The table lists the elastic constant C13 and bulk modulus of 11 crystals of space group P4/mmm that contain palladium. All values were calculated with MACE-MPA-0 in MACE.

| crystal | C13 (GPa) | bulk modulus (GPa) |
|---|---|---|
| FePdIr6 | 231.2 | 320.0 |
| FeNi5PdRe | 158.2 | 203.8 |
| Fe5Co2Pd3 | 153.8 | 162.8 |
| Fe6CoPd5 | 144.1 | 168.8 |
| MnFeNi5Pd | 141.1 | 180.9 |
| AuPd | 135.2 | 139.5 |
| FeAuPd6 | 133.4 | 156.5 |
| MnFe2Pd9 | 131.2 | 159.8 |
| TiCdPd2 | 92.4 | 104.4 |
| MgTiPd2 | 83.7 | 84.5 |
| SrPdO2 | 43.8 | 96.0 |

Crystals with a higher bulk modulus mostly have a higher elastic constant C13 as well. This is a tendency, not a strict rule. Compare MnFeNi5Pd with Fe5Co2Pd3. The bulk modulus of MnFeNi5Pd is higher, 180.9 GPa against 162.8 GPa. But the elastic constant C13 of MnFeNi5Pd is lower, 141.1 GPa against 153.8 GPa. The 7 crystals that contain iron have a mean bulk modulus of 193.2 GPa. The others have a mean of 106.1 GPa. Of all crystals in the table, FePdIr6 has the highest bulk modulus, at 320.0 GPa. The lowest bulk modulus belongs to MgTiPd2, at 84.5 GPa.